# Calculated surface energy, ionisation energy, electron affinity and band gap for films that contain oxygen

Below are the surface energy, ionisation energy, electron affinity and band gap for 10 films that contain oxygen. All values are my own calculations, done with LDA in the unnamed code.

\begin{tabular}{lrrrrrr}
\hline
crystal & crystal structure & film & surface energy (J/m²) & ionisation energy (eV) & electron affinity (eV) & band gap (eV) \\
\hline
GeO2(0001) & P3\_121 & 11.2 Å & 1.132 & 8.55 & 5.5 & 3.090 \\
MgV2O6(110) & C2/m & 9.6 Å & 0.860 & 7.65 & 5.1 & 2.497 \\
Ag2O(111) & Pn-3m & 8.0 Å & 0.743 & 5.39 & 4.8 & 0.624 \\
GaCuO2(10-10) & P6\_3/mmc & 12.7 Å & 0.976 & 5.34 & 4.5 & 0.864 \\
SiGeN2O(100) & P2\_1 & 4.8 Å & 1.873 & 7.14 & 4.3 & 2.831 \\
ScInCdO4(11-20) & R3m & 3.4 Å & 1.046 & 6.32 & 4.3 & 2.038 \\
Sr2ZrTiO6(100) & I4/m & 11.1 Å & 1.290 & 6.48 & 3.4 & 3.061 \\
LiNbO2(11-20) & P6\_3/mmc & 7.2 Å & 2.701 & 3.29 & 3.0 & 0.295 \\
HfO2(101) & P4\_2/nmc & 11.9 Å & 1.406 & 7.07 & 2.9 & 4.127 \\
Sr2HfSnO6(100) & I4/m & 5.6 Å & 1.300 & 5.70 & 2.7 & 3.005 \\
\hline
\end{tabular}

I get the highest surface energy for LiNbO2(11-20), at 2.701 J/m², and the lowest surface energy for Ag2O(111), at 0.743 J/m². On the whole, the electron affinity is smaller where the surface energy is higher. I note GeO2(0001) against Ag2O(111) as an exception: the surface energy is 1.132 J/m² vs. 0.743 J/m², so the surface energy of GeO2(0001) is higher, while its electron affinity, 5.5 eV, is larger than the 4.8 eV I get for Ag2O(111).